Calculations with BLYP in SIESTA 5.4.2 have now been completed for 12 crystals with the cubic perovskite structure, and the table presents the resulting density, minimum direct gap and lattice parameter a. The column for mean atomic mass requires no calculation, since it is determined by the formula.

| crystal | mean atomic mass (u) | density (g/cm³) | minimum direct gap (eV) | a (Å) |
|---|---|---|---|---|
| BaTiO3 | 46.6 | 5.7 | 1.870 | 4.074 |
| PbTiO3 | 60.6 | 7.8 | 1.764 | 4.012 |
| CaTiO3 | 27.2 | 3.7 | 2.335 | 3.919 |
| LiNbO3 | 29.6 | 3.9 | 2.389 | 3.991 |
| HfPbO3 | 86.7 | 9.7 | 2.543 | 4.203 |
| SrHfO3 | 62.8 | 7.1 | 4.015 | 4.182 |
| AgNbO3 | 49.8 | 6.3 | 1.547 | 4.031 |
| SrTiO3 | 36.7 | 4.8 | 2.176 | 3.978 |
| NaTaO3 | 50.4 | 6.5 | 2.974 | 4.005 |
| TaAgO3 | 67.4 | 8.6 | 2.186 | 4.028 |
| CaHfO3 | 53.3 | 6.2 | 3.979 | 4.140 |
| NaNbO3 | 32.8 | 4.2 | 2.312 | 4.012 |

The table shows a tendency for mean atomic mass and lattice parameter a to increase together, though not without exceptions. One departure from the trend concerns PbTiO3 and BaTiO3. With a mean atomic mass of 60.6 u, PbTiO3 lies above BaTiO3 at 46.6 u, but its lattice parameter a, 4.012 Å, is smaller than that of BaTiO3, 4.074 Å.

Among all entries, the lattice parameter a is largest for HfPbO3, with 4.203 Å, and smallest for CaTiO3, with 3.919 Å. The series CaTiO3 3.919 Å, SrTiO3 3.978 Å, BaTiO3 4.074 Å differs only in one element, taken from successive rows of the same group. Its lattice parameter a rises throughout. The 3 crystals that contain hafnium have a mean lattice parameter a of 4.175 Å, compared with 4.006 Å for the others.